# Table of mean nearest-neighbour distance and surface energy for films that contain calcium

The mean nearest-neighbour distance and surface energy shown for these 17 films that contain calcium come from MACE-MPA-0 calculations run in MACE 0.3.16.

```
crystal          crystal structure    film  mean nearest-neighbour distance (Å)  surface energy (J/m²)
CaZrSi2(010)                  Amm2   4.1 Å                                 2.61                  1.291
CaMn2Ge2(100)               I4/mmm   7.9 Å                                 2.54                  1.234
Ca2CuO3(010)                  Immm   3.8 Å                                 2.04                  0.977
CaCoNiAs2(100)               I-4m2   8.0 Å                                 2.44                  0.913
CaPd2Ge2(100)               I4/mmm   6.5 Å                                 2.62                  0.878
CaSnO3(0001)                   R-3   5.1 Å                                 2.12                  0.845
CaSi(001)                     Cmcm  11.7 Å                                 2.74                  0.842
CaCuSb(11-20)             P6_3/mmc   4.4 Å                                 2.66                  0.802
SrCaTi2O6(100)               I-42m   5.5 Å                                 1.96                  0.752
CaMgS2(10-10)                 R-3m   4.5 Å                                 2.58                  0.730
CaO(001)                 rock salt   4.8 Å                                 2.30                  0.622
CaAg(001)                     Cmcm   9.1 Å                                 3.02                  0.588
CaMg(100)                     Cmmm   7.8 Å                                 3.26                  0.569
CaAg4Bi2(10-10)               R-3m   4.2 Å                                 2.91                  0.567
CaBi2(001)                    Cmcm  11.3 Å                                 3.23                  0.452
CaSn(010)                     Cmcm  17.2 Å                                 3.14                  0.438
SrCaTe2(110)                P4/mmm  19.4 Å                                 3.24                  0.290
```

The mean nearest-neighbour distance ranges from 1.96 Å for SrCaTi2O6(100) to 3.26 Å for CaMg(100). The surface energy mostly falls as the mean nearest-neighbour distance rises across the table.

Compared with SrCaTi2O6(100), CaZrSi2(010) has the larger mean nearest-neighbour distance (2.61 Å against 1.96 Å) and still the higher surface energy (1.291 J/m² against 0.752 J/m²). CaPd2Ge2(100) and CaO(001) form a further exception: CaPd2Ge2(100) has the larger mean nearest-neighbour distance (2.62 Å against 2.30 Å), yet its surface energy is higher than that of CaO(001) (0.878 J/m² against 0.622 J/m²). A near match in mean nearest-neighbour distance (2.61 Å for CaZrSi2(010), 2.62 Å for CaPd2Ge2(100)) comes with a clear gap in surface energy (1.291 J/m² against 0.878 J/m²).